### Table of maximum atomic spin moment, maximum gap near the Fermi level and distance to the site's neighbours for point defects in crystals that contain vanadium

Using the unnamed code at the r2SCAN level, the maximum atomic spin moment, maximum gap near the Fermi level and distance to the site's neighbours were obtained for 8 point defects in crystals that contain vanadium. They are listed below.

| crystal | crystal structure | defect | max. spin moment of an atom (μB) | max. gap near the Fermi level (eV) | mean distance to neighbours (Å) |
|---|---|---|---|---|---|
| CaV2O5 | Pmmn | Fe-doped, cell of 32 atoms | 3.736 | 0.316 | 1.77 |
| VCr2AlO6 | R3 | Si-doped, cell of 40 atoms | 2.482 | 0.610 | 1.82 |
| Ta2VO6 | P4_2/mnm | Bi-doped, cell of 36 atoms | 1.977 | 0.478 | 2.28 |
| TaVO5 | P2_1/m | 5% N | 0.511 | 0.689 | 1.66 |
| Ba3V2O8 | R-3m | Zr-doped, cell of 26 atoms | 0.413 | 3.055 | 1.95 |
| TaNb2VO10 | Amm2 | 25% Ti | 0.246 | 1.555 | 1.89 |
| LaVO4 | I4_1/amd | 25% W | 0.202 | 3.137 | 1.79 |
| LuVO4 | I4_1/a | Ti-doped, cell of 24 atoms | 0.159 | 2.731 | 1.83 |

Where the maximum gap near the Fermi level is larger, the maximum atomic spin moment is mostly smaller. Compare Si-doped VCr2AlO6 with Bi-doped Ta2VO6: the maximum gap near the Fermi level is 0.610 eV and 0.478 eV respectively, so Si-doped VCr2AlO6 has the larger maximum gap near the Fermi level, yet its maximum atomic spin moment is larger (2.482 μB against 1.977 μB). The maximum atomic spin moment ranges from 0.159 μB for Ti-doped LuVO4 to 3.736 μB for Fe-doped CaV2O5.